The following table contains calculated values of the density of states near the Fermi level and volume per atom for 19 crystals of space group P-3m1. The calculations were performed in Quantum ESPRESSO 7.5 with PBE.

| crystal | DOS within 0.2 eV of the Fermi level (states/eV per atom) | volume per atom (Å³) |
|---|---|---|
| VMoN2 | 0.490 | 9.36 |
| Ti2CN | 0.423 | 9.95 |
| WMoC2 | 0.344 | 10.55 |
| HfTi2CN2 | 0.336 | 10.61 |
| Co3Ni2Ru | 1.291 | 11.53 |
| ZrTa2C3 | 0.299 | 11.75 |
| Hf3CN2 | 0.268 | 12.03 |
| TiCrAlC | 0.481 | 12.46 |
| Ti4Al2CN | 0.463 | 13.60 |
| MgAu2SiO4 | 0.678 | 13.81 |
| ZrCo2Si6 | 0.308 | 14.72 |
| Hf4Cr2CN | 0.612 | 15.60 |
| WMo2 | 0.557 | 15.88 |
| TaW2 | 0.449 | 16.70 |
| ZrHfHg2Si2 | 0.725 | 19.02 |
| In3Pt2 | 0.250 | 20.82 |
| CaAl2Ge2 | 0.113 | 21.91 |
| SrAl2Ge2 | 0.115 | 23.55 |
| Cs2TiWI6 | 0.457 | 39.36 |

The volume per atom and the density of states near the Fermi level of these crystals do not appear to be related in any clear way. A mean volume per atom of 12.07 Å³ is obtained for the 8 crystals that contain carbon, against 18.79 Å³ for all others.

These results do not indicate whether each crystal can actually be made, and some of the crystals exist only on paper.